Using PBE+D4 as implemented in CP2K, the density and mean nearest-neighbour distance were computed for 10 crystals of two elements. The table summarizes these values.

| crystal | structure | density (g/cm³) | mean nearest-neighbour distance (Å) |
|---|---|---|---|
| ZnF2 | rutile | 4.74 | 2.047 |
| InN | wurtzite | 6.72 | 2.177 |
| CuSe3 | P4/mmm | 5.97 | 2.424 |
| Cu2Se | antifluorite | 7.18 | 2.493 |
| GaP | NiAs type | 5.00 | 2.558 |
| GaBi | wurtzite | 7.18 | 2.754 |
| Al4Ag | I4/mmm | 4.47 | 2.811 |
| HgTe | zinc blende | 7.64 | 2.851 |
| BiTe | P-3m1 | 8.20 | 3.111 |
| CaHg5 | F-43m | 11.24 | 3.180 |

The density and the mean nearest-neighbour distance tend to rise together: most crystals with a higher density also have a larger mean nearest-neighbour distance. The comparison of InN with Al4Ag runs against this pattern. Although InN has a higher density (6.72 g/cm³ versus 4.47 g/cm³), its mean nearest-neighbour distance of 2.177 Å is smaller than that of Al4Ag (2.811 Å). Of all the entries, ZnF2 shows the smallest mean nearest-neighbour distance and CaHg5 the largest, with values of 2.047 Å and 3.180 Å respectively.